### Results for point defects in crystals that contain molybdenum: change in volume per atom, distance to the site's neighbours and density of states near the Fermi level

Using VASP with PBEsol, we obtained the change in volume per atom, distance to the site's neighbours and density of states near the Fermi level of 8 point defects in crystals that contain molybdenum, listed in the table below.

```
crystal     crystal structure                                          defect  change in volume (%)  mean distance to neighbours (Å)  DOS within 0.4 eV of the Fermi level (states/eV per atom)
NiMoSi           half-Heusler                                          25% Ga                   1.0                             2.47                                                       1.09
CrMo2N3                 P-6m2                                        12.5% Sb                   3.6                             2.34                                                       0.65
WMo5                     P2/m                                          25% Ta                   0.3                             2.74                                                       0.56
WMo3                     Cmmm                                        16.7% Ta                   1.6                             2.75                                                       0.52
WMo                 CsCl type                                          25% Nb                   1.1                             2.73                                                       0.51
W2MoN3                   Amm2  16.7% P, +1% biaxial strain in the (001) plane                   5.0                             2.31                                                       0.51
Hf3Ti2MoN6                 Pm                                        8.33% Cl                   4.6                             2.48                                                       0.34
Al10WMo                  P312                      Si-doped, cell of 36 atoms                  -0.5                             2.77                                                       0.20
```

Crystals with a larger change in volume per atom mostly have a smaller distance to the site's neighbours. Compare WMo3 with 16.7% Ta and NiMoSi with 25% Ga: the change in volume per atom is 1.6 % for WMo3 with 16.7% Ta and 1.0 % for NiMoSi with 25% Ga, while the distance to the site's neighbours is 2.75 Å and 2.47 Å. Against the tendency, the distance to the site's neighbours of WMo3 with 16.7% Ta is larger.